# Electron affinity, band gap and ionisation energy of single layers

The table below lists the electron affinity, band gap and ionisation energy of 14 single layers, all calculated with PBE+SOC in VASP 6.6.1. The geometries come from an earlier relaxation with PBEsol.

```
crystal   electron affinity (eV)  band gap (eV)  ionisation energy (eV)
InS                         4.37            2.0                   6.395
SnS2                        4.45            1.6                   6.043
SrBi2Se4                    5.21            0.8                   6.032
InSe                        4.23            1.7                   5.951
PbBi2Se4                    5.30            0.5                   5.840
CdBi2Se4                    5.11            0.6                   5.662
GeS2                        4.07            1.5                   5.593
SiS2                        3.80            1.7                   5.511
InTe                        3.71            1.6                   5.270
GeC                         2.68            2.1                   4.823
GeSnC2                      2.95            1.7                   4.637
SnC                         3.36            1.1                   4.500
GeS                         3.19            1.3                   4.460
GeSe                        3.33            0.8                   4.178
```

On the whole, electron affinity and ionisation energy go together here: where the electron affinity is larger, the ionisation energy is usually higher too. Exceptions exist. For PbBi2Se4, the electron affinity is 5.30 eV and the ionisation energy 5.840 eV, for InS they are 4.37 eV and 6.395 eV, so the electron affinity of PbBi2Se4 is larger while its ionisation energy is lower. The same happens with GeSe and GeC: GeSe has a larger electron affinity than GeC (3.33 eV vs. 2.68 eV) but a lower ionisation energy (4.178 eV vs. 4.823 eV). At the top end of the electron affinity range sits PbBi2Se4 with 5.30 eV, and at the bottom end sits GeC with 2.68 eV. The 3 crystals that contain bismuth have a mean electron affinity of 5.21 eV. The rest average 3.65 eV.